The minimum optical phonon frequency and bulk modulus of 12 crystals of three elements were computed at the PET-OMat-S level with UPET. The table below collects the results.

```
crystal	structure	min. optical phonon at Γ (cm⁻¹)	bulk modulus (GPa)
PdMoSi2	P2_1	106.4	165
CoNiPt2	Pmmm	81.0	189
Si2GeC	P-4m2	154.9	114
HfTiB2	P4/mmm	162.4	178
TaW4N5	P-6m2	47.2	353
Hg3Te2S	P3m1	18.6	36
ZrTi9Ge6	Amm2	95.4	124
TaVC2	P3m1	57.1	197
Mg2TeSe	P-6m2	101.2	52
Si3Sn2C3	Cm	100.3	117
Zr2WN3	P-3m1	113.5	274
AlCuAg	C2/m	44.9	103
```

The bulk modulus showed no clear dependence on minimum optical phonon frequency across the table. Of all entries, the bulk modulus of TaW4N5 was highest (353 GPa), and that of Hg3Te2S was lowest (36 GPa).